We calculate volume per atom and bulk modulus for 12 crystals that contain platinum with PBEsol, using VASP 6.6.1, and list them below.

```json
[
  {"crystal": "Rb4PdPtC4", "structure": "C2/m", "volume per atom (Å³)": 25.8, "bulk modulus (GPa)": 38},
  {"crystal": "PtSnTe4", "structure": "P2/m", "volume per atom (Å³)": 26.9, "bulk modulus (GPa)": 59},
  {"crystal": "InPtSn", "structure": "Pmmn", "volume per atom (Å³)": 21.9, "bulk modulus (GPa)": 107},
  {"crystal": "Al5Pt", "structure": "I4/mcm", "volume per atom (Å³)": 16.7, "bulk modulus (GPa)": 111},
  {"crystal": "YZnPt", "structure": "I4mm", "volume per atom (Å³)": 18.6, "bulk modulus (GPa)": 113},
  {"crystal": "Al3Pt2", "structure": "P-3m1", "volume per atom (Å³)": 15.9, "bulk modulus (GPa)": 167},
  {"crystal": "PtGe", "structure": "Pnma", "volume per atom (Å³)": 16.2, "bulk modulus (GPa)": 168},
  {"crystal": "AuPt", "structure": "WC type", "volume per atom (Å³)": 16.0, "bulk modulus (GPa)": 225},
  {"crystal": "GaPt3", "structure": "Cu3Au type", "volume per atom (Å³)": 14.7, "bulk modulus (GPa)": 250},
  {"crystal": "CuPtMo2", "structure": "Pmm2", "volume per atom (Å³)": 14.2, "bulk modulus (GPa)": 265},
  {"crystal": "VPt", "structure": "Pmma", "volume per atom (Å³)": 13.8, "bulk modulus (GPa)": 267},
  {"crystal": "NbPt2", "structure": "Immm", "volume per atom (Å³)": 15.5, "bulk modulus (GPa)": 275}
]
```

Of all entries, Rb4PdPtC4 shows the lowest bulk modulus, 38 GPa, and NbPt2 the highest bulk modulus, 275 GPa. Crystals with a higher bulk modulus tend to have a smaller volume per atom. Not every pair follows the rule. The bulk modulus of NbPt2 is higher than that of CuPtMo2, 275 GPa against 265 GPa, yet its volume per atom, 15.5 Å³, is larger than that of CuPtMo2, 14.2 Å³.